### Computed mean nearest-neighbour distance and ionisation energy of selected films with (100) faces

Calculations with PBEsol in GPAW supplied the mean nearest-neighbour distance and ionisation energy shown below for 8 films with (100) faces.

| crystal | crystal structure | film | mean nearest-neighbour distance (Å) | ionisation energy (eV) |
|---|---|---|---|---|
| BaTe3(100) | P-42_1m | 11.9 Å | 3.12 | 4.95 |
| Al2GaAs3(100) | I-4m2 | 8.0 Å | 2.44 | 5.26 |
| LiGaS2(100) | Pna2_1 | 6.5 Å | 2.25 | 5.99 |
| AgBiSCl2(100) | Cmcm | 4.0 Å | 2.51 | 6.30 |
| Zn5SeS4(100) | Imm2 | 7.7 Å | 2.28 | 5.98 |
| HfGeO4(100) | Cmmm | 9.7 Å | 1.91 | 7.74 |
| YClO(100) | P4/nmm | 5.8 Å | 2.38 | 5.83 |
| TiO2(100) | P4_2/mnm | 11.5 Å | 1.88 | 7.64 |

The ionisation energy is highest for HfGeO4(100) and lowest for BaTe3(100), the two values being 7.74 eV and 4.95 eV. As a rule, though not without exceptions, the crystals whose ionisation energy is higher have the smaller mean nearest-neighbour distance. The tendency does not hold for AgBiSCl2(100) and Zn5SeS4(100). With an ionisation energy of 6.30 eV, AgBiSCl2(100) exceeds Zn5SeS4(100) (5.98 eV), while its mean nearest-neighbour distance of 2.51 Å is larger than the 2.28 Å of Zn5SeS4(100). Splitting the table gives a mean ionisation energy of 7.07 eV for the 3 crystals that contain oxygen and of 5.70 eV for all others.